Using CP2K with rev-vdW-DF2, we calculated the volume per atom and density of 10 crystals of space group R3m. The table summarises these values. We should keep in mind that the mean atomic mass comes from the formula alone, not from the calculations.

```
crystal	volume per atom (Å³)	density (g/cm³)	mean atomic mass (u)
AlBP2	16.1	2.565	24.93
Si7GeSn2	23.6	3.559	50.66
AlInP2	23.4	3.607	50.94
SrSnS3	24.8	4.057	60.50
InAlSb2	33.2	4.812	96.33
Ga2In3As3P2	26.0	4.915	77.06
ZnCdSe2	26.5	5.254	83.93
Y2Pt2SbP	22.5	8.848	120.12
WSe2	21.1	8.980	113.93
ZrHfCN	12.2	10.088	73.93
```

For the density, the two extremes are ZrHfCN, at 10.088 g/cm³, and AlBP2, at 2.565 g/cm³. There is a general tendency for the density to be higher in crystals whose mean atomic mass is higher. Not every pair follows this. Although InAlSb2 has a higher mean atomic mass than ZrHfCN (96.33 u against 73.93 u), its density is lower (4.812 g/cm³ against 10.088 g/cm³). Comparing InAlSb2 with ZrHfCN, we find the heavier atoms in InAlSb2, but also the larger volume per atom: 33.2 Å³, compared with 12.2 Å³. The extra volume more than compensates, and that alone makes InAlSb2 the less dense of the two.